**Table of longitudinal speed of sound, elastic constant C44 and maximum atomic spin moment for crystals with the spinel structure**

Listed here are 12 crystals with the spinel structure with their longitudinal speed of sound, elastic constant C44 and maximum atomic spin moment. The values come from calculations with PBEsol, run in the unnamed plane-wave code.

```
crystal	longitudinal speed of sound (km/s)	C44 (GPa)	max. spin moment of an atom (μB)
In2NiS4	4.6	32.4	0.72
Cr2CdSe4	4.4	33.4	2.80
MgCr2Se4	4.6	33.7	2.81
In2FeS4	5.1	39.0	3.05
In2CuO4	5.4	52.8	0.59
TiFe2O4	7.2	53.2	3.35
Ni2CuO4	6.6	65.9	0.33
MgTi2O4	8.0	69.2	0.09
MgV2O4	7.4	70.9	1.40
Ga2CuO4	6.3	72.1	0.61
Al2CuO4	7.6	80.2	0.62
MgCr2O4	8.0	96.3	2.40
```

The longitudinal speed of sound and the elastic constant C44 mostly rise together in this table. TiFe2O4 runs against this tendency: its longitudinal speed of sound of 7.2 km/s is higher than that of Ga2CuO4 (6.3 km/s), yet its elastic constant C44, 53.2 GPa, is lower than the 72.1 GPa of Ga2CuO4. Among the 8 crystals that contain oxygen, the longitudinal speed of sound averages 7.1 km/s. The remaining crystals average 4.7 km/s.